Calculated density of states near the Fermi level, lattice parameter a and Drude plasma energy of crystals of space group P4/nmm that contain copper

For 11 crystals of space group P4/nmm that contain copper, the table gives the density of states near the Fermi level, lattice parameter a and Drude plasma energy as calculated with PBEsol in VASP.

```
crystal,DOS within 0.2 eV of the Fermi level (states/eV per atom),a (Å),Drude plasma energy (eV)
NiCu,1.1,2.4785,5.429
TiTaCu,0.9,3.1840,5.248
TiNbCu,0.9,3.1862,5.133
TiCu,0.6,3.0766,4.437
ZrCu,0.6,3.2588,5.041
TiCuMo,0.5,3.1200,4.633
TiCuW,0.5,3.1313,4.534
InCu2,0.4,3.7757,9.307
AlCu2,0.4,3.5925,9.302
Cu2Sn,0.3,3.8646,8.101
Cu2Ag,0.3,3.5950,7.973
```

As a rule, where the lattice parameter a is larger, the Drude plasma energy is higher too. One departure is seen for ZrCu, whose lattice parameter a of 3.2588 Å is larger than the 2.4785 Å of NiCu, while its Drude plasma energy of 5.041 eV is lower than the 5.429 eV of NiCu. For Drude plasma energy, the values run between 4.437 eV for TiCu and 9.307 eV for InCu2.